This table gives the density, volume per atom and formation energy of 11 crystals of space group P-6m2 that contain copper, as obtained from MACE-MPA-0 calculations carried out in MACE 0.3.16. The mean atomic mass in the table is not a result of the calculations. It follows directly from the chemical formula.

```
crystal     density (g/cm³)  volume per atom (Å³)  formation energy (eV/atom)  mean atomic mass (u)
Fe3Cu3Sn2              8.63                  14.3                        0.10                  74.4
FeCu2Se3               5.66                  20.5                       -0.05                  70.0
Al5CuAg4               6.46                  16.2                       -0.06                  63.0
NiCu5                  8.83                  11.8                        0.01                  62.7
Mg2Cu4SiSn             6.01                  15.5                       -0.06                  56.2
CoCuS2                 4.88                  15.9                       -0.12                  46.6
Al5Ni4Cu               5.70                  12.6                       -0.39                  43.3
ZnCuO2                 5.87                  11.4                       -1.01                  40.2
NaGa2CuO4              5.00                  12.0                       -1.57                  36.2
Al3Cu                  3.99                  15.0                       -0.04                  36.1
Li2NbCuO4              4.14                  11.8                       -1.79                  29.3
```

Among the crystals in the table, Fe3Cu3Sn2 has the highest formation energy (0.10 eV/atom) and Li2NbCuO4 has the lowest formation energy (-1.79 eV/atom). Looking down the table, one sees that the mean atomic mass mostly follows the formation energy: crystals with a higher formation energy usually have a higher mean atomic mass. The trend does not hold for Al3Cu and CoCuS2. Although Al3Cu has the higher formation energy of the two (-0.04 eV/atom against -0.12 eV/atom), its mean atomic mass is lower than that of CoCuS2 (36.1 u against 46.6 u). NiCu5 and FeCu2Se3 are likewise an exception, since NiCu5 has the higher formation energy, 0.01 eV/atom compared with -0.05 eV/atom, but a mean atomic mass that is lower: 62.7 u compared with 70.0 u.